**Crystals of space group Pmn2_1 that contain phosphorus: lattice parameter a and density**

For 10 crystals of space group Pmn2_1 that contain phosphorus, the table gives the lattice parameter a and density as calculated with LDA. The calculations were run in CP2K 2026.2. The mean atomic mass in the table is not a result of the calculations. It follows directly from the formula.

```
crystal   a (Å)  density (g/cm³)  mean atomic mass (u)
Al2PN     3.396             2.88                 24.74
AlGaPN    3.452             3.96                 35.42
Al3AsP2   3.886             2.91                 36.30
GaAlP2    3.831             3.32                 39.66
Al2AsP    3.910             3.14                 39.96
Ga2PN     3.465             5.09                 46.11
Ga2AsP    3.899             4.87                 61.34
GaInAsP   4.017             5.16                 72.61
In2AsP    4.202             5.31                 83.88
Bi2PICl2  4.120             6.07                107.79
```

Of all the crystals here, In2AsP has the largest lattice parameter a (4.202 Å), while Al2PN has the smallest (3.396 Å). Looking down the columns, the crystals with the higher mean atomic mass usually also have the larger lattice parameter a. This does not hold for Ga2PN and Al3AsP2. Although Ga2PN has a higher mean atomic mass, 46.11 u against 36.30 u, its lattice parameter a of 3.465 Å is smaller than the 3.886 Å of Al3AsP2. The 3 crystals that contain nitrogen have a mean lattice parameter a of 3.438 Å, the others one of 3.981 Å.